## Calculated maximum shift of a host atom, maximum gap near the Fermi level, defect formation energy and outward shift of the neighbours of indium vacancies

The following table contains the maximum shift of a host atom, maximum gap near the Fermi level, defect formation energy and outward shift of the neighbours of 11 indium vacancies. All values are calculated, using PBEsol in VASP.

```
crystal     crystal structure                                                                 defect  max. shift of a host atom (Å)  max. gap near the Fermi level (eV)  defect formation energy (eV)  mean outward shift of neighbours (Å)
GaInO3                    R3c                                           In vacancy, cell of 39 atoms                          0.262                                 1.6                           8.7                                 0.140
ScAlIn2O6                  R3                             In vacancy (site 2 of 2), cell of 39 atoms                          0.213                                 2.6                           8.2                                 0.175
ZnIn2O4                spinel                                           In vacancy, cell of 27 atoms                          0.206                                 1.1                           8.1                                 0.178
InAlN2                     Cm                             In vacancy (site 1 of 3), cell of 35 atoms                          0.231                                 0.7                           6.1                                 0.120
GaInCu2O4               P-3m1                                           In vacancy, cell of 31 atoms                          0.229                                 0.4                           5.6                                 0.121
In2O3                    R-3c                                           In vacancy, cell of 29 atoms                          0.235                                 1.0                           4.8                                 0.204
ScInN2                   Pmm2                             In vacancy (site 3 of 3), cell of 23 atoms                          0.169                                 1.4                           4.7                                 0.136
Ga2In2AsP3               Pmm2                    In vacancy (next to 2 As and 2 P), cell of 31 atoms                          0.575                                 0.3                           3.2                                -0.370
AlInAs2                 P-4m2  In vacancy, −2.4% biaxial strain in the (001) plane, cell of 31 atoms                          0.516                                 0.3                           2.8                                -0.383
GaInTeSe                    –                                    In vacancy, sheet, cell of 35 atoms                          1.283                                 0.3                           2.0                                -0.833
AlInSn2O6                  R3                                           In vacancy, cell of 39 atoms                          0.747                                 1.0                           0.5                                 0.118
```

The In vacancy in GaInTeSe shows the largest maximum shift of a host atom, 1.283 Å, whereas the In vacancy in ScInN2 shows the smallest, 0.169 Å. Crystals with a larger maximum shift of a host atom tend to have a smaller outward shift of the neighbours. The tendency does not hold for the In vacancy in In2O3 and the In vacancy in ScInN2. Although the maximum shift of a host atom of the In vacancy in In2O3 is larger (0.235 Å, compared with 0.169 Å), its outward shift of the neighbours of 0.204 Å is larger than the 0.136 Å of the In vacancy in ScInN2. The same departure is seen for the In vacancy in GaInO3 relative to the In vacancy in InAlN2. Although the In vacancy in GaInO3 has the larger maximum shift of a host atom (0.262 Å against 0.231 Å for the In vacancy in InAlN2), its outward shift of the neighbours, 0.140 Å, is larger than that of the In vacancy in InAlN2, which is 0.120 Å.